## Sheets that contain sulfur compared by effective electron mass and band gap

Calculated values of effective electron mass and band gap are tabulated for 7 sheets that contain sulfur. The method is PBE and the program GPAW. Before these calculations, the structures were relaxed with PBEsol.

| crystal | electron mass (mₑ) | band gap (eV) |
|---|---|---|
| Pb2SeSO6 | 0.941 | 3.55 |
| As2S3 | 0.903 | 1.97 |
| Mo3Se2S4 | 0.520 | 1.71 |
| Mo2Se3S | 0.602 | 1.58 |
| GaIn2Sb3S9 | 0.185 | 1.05 |
| Sb2Te2S | 0.124 | 0.88 |
| Hg2Sb2Se5S | 0.171 | 0.72 |

At 0.941 mₑ, the effective electron mass of Pb2SeSO6 is the largest in the table. That of Sb2Te2S, 0.124 mₑ, is the smallest. Where the effective electron mass is larger, the band gap is mostly larger too. Mo2Se3S and Mo3Se2S4 go against this: Mo2Se3S has the larger effective electron mass (0.602 mₑ against 0.520 mₑ), yet its band gap is smaller (1.58 eV against 1.71 eV).